### Calculated shear modulus, volume per atom and bulk modulus for crystals that contain tin

This brief covers 7 crystals that contain tin. For each, it gives shear modulus, volume per atom and bulk modulus. The values come from optB86b-vdW calculations run in VASP 6.6.1.

| crystal | structure | shear modulus (GPa) | volume per atom (Å³) | bulk modulus (GPa) |
|---|---|---|---|---|
| Ba2TiSnO6 | Fm-3m | 102.3 | 13.477 | 160.2 |
| BaSnO3 | cubic perovskite | 95.7 | 14.259 | 145.7 |
| Ca3SnO | Pm-3m | 50.5 | 22.033 | 59.8 |
| PtSn2 | fluorite | 24.1 | 22.971 | 99.0 |
| ThSn3 | Cu3Au type | 32.7 | 26.425 | 73.6 |
| Sr3SnO | Pm-3m | 39.3 | 26.910 | 48.7 |
| SnBi | rock salt | 22.7 | 31.496 | 50.0 |

The shear modulus and the volume per atom tend to move in opposite directions. Crystals with a higher shear modulus mostly have a smaller volume per atom. Sr3SnO and PtSn2 form an exception. Sr3SnO has a higher shear modulus (39.3 GPa against 24.1 GPa). Its volume per atom is larger all the same (26.910 Å³ against 22.971 Å³). Of the crystals listed, 4 contain oxygen. On average, their volume per atom is 19.170 Å³. For the others it is 26.964 Å³.